Computed gap between filled and empty levels and maximum shift of a host atom for point defects in crystals that contain carbon

The table lists 6 point defects in crystals that contain carbon with their gap between filled and empty levels and maximum shift of a host atom. All values come from LDA calculations run in CP2K 2026.2.

| crystal | crystal structure | defect | gap between filled and empty levels (eV) | max. shift of a host atom (Å) |
|---|---|---|---|---|
| Si4SnC5 | P3m1 | Sn-on-Si antisite (site 4 of 4), cell of 30 atoms | 0.789 | 0.184 |
| C | R-3m | O interstitial, cell of 33 atoms | 0.274 | 0.170 |
| CaCN2 | R-3m | Cu interstitial, cell of 33 atoms | 0.000 | 0.154 |
| Si2C3 | I-4m2 | C vacancy (site 4 of 4), cell of 49 atoms | 0.784 | 0.219 |
| SiC | P6_3mc | C-on-Si antisite (site 1 of 3), cell of 48 atoms | 1.548 | 0.221 |
| SnGeSiC | P3m1 | Si interstitial, cell of 33 atoms | 0.000 | 1.533 |

The Si interstitial in SnGeSiC has the largest maximum shift of a host atom here, 1.533 Å. The Cu interstitial in CaCN2 has the smallest, 0.154 Å. For these crystals, the gap between filled and empty levels and the maximum shift of a host atom show no clear link.